We look at the lattice parameter a and band gap of 11 crystals of space group P3m1. The numbers are calculated, not measured. The method is HSE06, and the program is the unnamed code.

| crystal | a (Å) | band gap (eV) |
|---|---|---|
| GaAlP2 | 3.86 | 2.305 |
| Mg2ZnCdO4 | 3.34 | 2.284 |
| Zn3HgS4 | 3.91 | 1.882 |
| GaAlAs2 | 4.01 | 1.622 |
| AlInAsP | 4.07 | 1.604 |
| AlInAs2 | 4.16 | 1.135 |
| GaAlSb2 | 4.34 | 0.888 |
| AlBAs2 | 3.66 | 0.720 |
| TaMo3CN3 | 3.07 | 0.000 |
| TaNb3CN3 | 3.19 | 0.000 |
| Si5Ge6Pb | 3.98 | 0.000 |

In GaAlP2 2.305 eV, GaAlAs2 1.622 eV, GaAlSb2 0.888 eV, one element moves down its group. At each step the band gap decreases. Compare the lattice parameter a with the band gap. No clear pattern connects the two in this table. GaAlAs2 and Si5Ge6Pb are a useful pair. They share nearly the same lattice parameter a (4.01 Å and 3.98 Å). Yet their band gap is clearly different (1.622 eV and 0.000 eV).